### Cadmium-doped crystals that contain selenium: computed distance to the site's neighbours and change in volume per atom

The distance to the site's neighbours and change in volume per atom given below were computed for 11 cadmium-doped crystals that contain selenium at the r2SCAN level, with the unnamed plane-wave code used for all runs.

| crystal | crystal structure | defect | mean distance to neighbours (Å) | change in volume (%) |
|---|---|---|---|---|
| ZnInAsSe | R3m | Cd-doped, cell of 28 atoms | 2.6832 | 1.434 |
| CuAgHgSiSe4 | I-4 | Cd-doped, cell of 32 atoms | 2.6948 | -0.117 |
| Cu2ZnSnSe4 | I-42m | Cd-doped, cell of 32 atoms | 2.6304 | 2.923 |
| KLiSe | P4/nmm | Cd-doped, cell of 48 atoms | 2.8659 | 2.069 |
| GaCuSe2 | I-42d | Cd-doped, cell of 40 atoms | 2.6336 | 2.868 |
| Ga2Se3 | Cc | Cd-doped, cell of 50 atoms | 2.6372 | 0.592 |
| Mg2ZnSe2S | Cmc2_1 | Cd-doped, cell of 48 atoms | 2.5787 | 1.047 |
| In2Ag2Se3S | C2 | Cd-doped, cell of 32 atoms | 2.6136 | -0.270 |
| MgSe | zinc blende | Cd-doped, cell of 54 atoms | 2.6491 | 0.340 |
| Zn2SeS | P3m1 | Cd-doped, cell of 36 atoms | 2.5549 | 1.436 |
| AlAgSe2 | I2_12_12_1 | Cd-doped, −1.5% biaxial strain in the (100) plane, cell of 32 atoms | 2.7298 | 1.339 |

In this set of crystals, distance to the site's neighbours and change in volume per atom do not appear to be related in any clear way. Although the distance to the site's neighbours is nearly equal for Cd-doped GaCuSe2 (2.6336 Å) and Cd-doped Ga2Se3 (2.6372 Å), their change in volume per atom differs clearly: 2.868 % against 0.592 %.